## Values of mean nearest-neighbour distance and surface energy across films with (001) faces that contain phosphorus

The table below lists the mean nearest-neighbour distance and surface energy of 13 films with (001) faces that contain phosphorus, all calculated with r2SCAN in VASP.

| crystal | crystal structure | film | mean nearest-neighbour distance (Å) | surface energy (J/m²) |
|---|---|---|---|---|
| BiPO4(001) | Cmcm | 10.8 Å | 1.6656 | 0.41 |
| Cd2P3I(001) | C2/c | 3.7 Å | 2.4323 | 0.42 |
| GaP(001) | rock salt | 5.1 Å | 2.4346 | 0.44 |
| In2AsP(001) | P2_13 | 11.1 Å | 2.5391 | 0.52 |
| AlSiP3(001) | Pnma | 9.1 Å | 2.2371 | 0.75 |
| ErP(001) | rock salt | 5.6 Å | 2.7587 | 0.76 |
| SrSnP(001) | P4/nmm | 8.9 Å | 2.6342 | 0.83 |
| CuP2(001) | P2_1/c | 3.4 Å | 2.1574 | 0.98 |
| RhPSe(001) | P2_13 | 11.6 Å | 2.2994 | 1.18 |
| PtP2(001) | Pa-3 | 5.7 Å | 2.2029 | 1.34 |
| NiP2(001) | C2/c | 7.3 Å | 2.1745 | 1.81 |
| WP(001) | Pnma | 6.2 Å | 2.4486 | 2.34 |
| CoWP(001) | Pnma | 10.0 Å | 2.2402 | 2.54 |

We see no clear connection between the surface energy and the mean nearest-neighbour distance in these crystals. No crystal in the table has a mean nearest-neighbour distance above that of ErP(001) (2.7587 Å) or below that of BiPO4(001) (1.6656 Å).